The table lists the bulk modulus, effective hole mass, band gap and volume per atom of 11 crystals of space group P2/m, calculated with PBEsol in GPAW. Band gaps calculated with PBEsol are usually smaller than measured ones.

\begin{tabular}{lrrrr}
\hline
crystal & bulk modulus (GPa) & hole mass (mₑ) & band gap (eV) & volume per atom (Å³) \\
\hline
Na3Li3I2Cl4 & 26 & 0.62 & 2.963 & 22.4 \\
KYSO & 54 & 0.52 & 2.121 & 21.5 \\
FeSeS & 149 & 0.71 & 0.436 & 14.6 \\
Mg4ZnCdO6 & 159 & 1.08 & 2.424 & 10.1 \\
LuScIn2N4 & 191 & 0.39 & 1.684 & 12.3 \\
YSc2InN4 & 192 & 0.40 & 0.713 & 12.3 \\
ScAlIn2N4 & 205 & 0.45 & 0.983 & 11.2 \\
YAl2InN4 & 206 & 0.58 & 1.433 & 10.8 \\
Hf2GeSnO8 & 219 & 1.75 & 1.887 & 11.7 \\
Hf2SiGeO8 & 243 & 1.71 & 1.655 & 10.6 \\
Si2GeSnO8 & 255 & 1.31 & 2.428 & 9.3 \\
\hline
\end{tabular}

A higher bulk modulus tends to go with a smaller volume per atom. Hf2GeSnO8 and Mg4ZnCdO6 run against this: Hf2GeSnO8 has the higher bulk modulus (219 GPa against 159 GPa), yet its volume per atom is larger (11.7 Å³ against 10.1 Å³). For the 3 crystals that contain germanium, the mean bulk modulus is 239 GPa. For the rest it is 148 GPa. The highest bulk modulus in the table belongs to Si2GeSnO8, 255 GPa, the lowest to Na3Li3I2Cl4, 26 GPa.